For 12 crystals of space group P4/mmm we calculated the maximum atomic spin moment and degree of spin polarisation near the Fermi level with LDA, using SIESTA 5.4.2. The results are collected in the table below. Keep in mind that the geometries come from an earlier relaxation with PBEsol.

| crystal | max. spin moment of an atom (μB) | degree of spin polarisation (%) |
|---|---|---|
| MnFePd6 | 3.9 | 11 |
| Mn3Cu5Ag2 | 3.4 | 57 |
| Mn3Zn5Ag2 | 2.9 | 38 |
| BaMn2SnO6 | 2.8 | 56 |
| Sr2MnCoO6 | 2.2 | 11 |
| ZnCoPb2O4 | 1.8 | 70 |
| CoAg | 1.7 | 79 |
| Li2HfVO4 | 1.6 | 44 |
| CoCu6Pt | 1.3 | 59 |
| ScVZn2 | 1.1 | 2 |
| Al4Co4NiRu | 0.8 | 37 |
| AlCo2Ir | 0.2 | 2 |

Knowing the degree of spin polarisation near the Fermi level of a crystal in this set does not tell you much about its maximum atomic spin moment.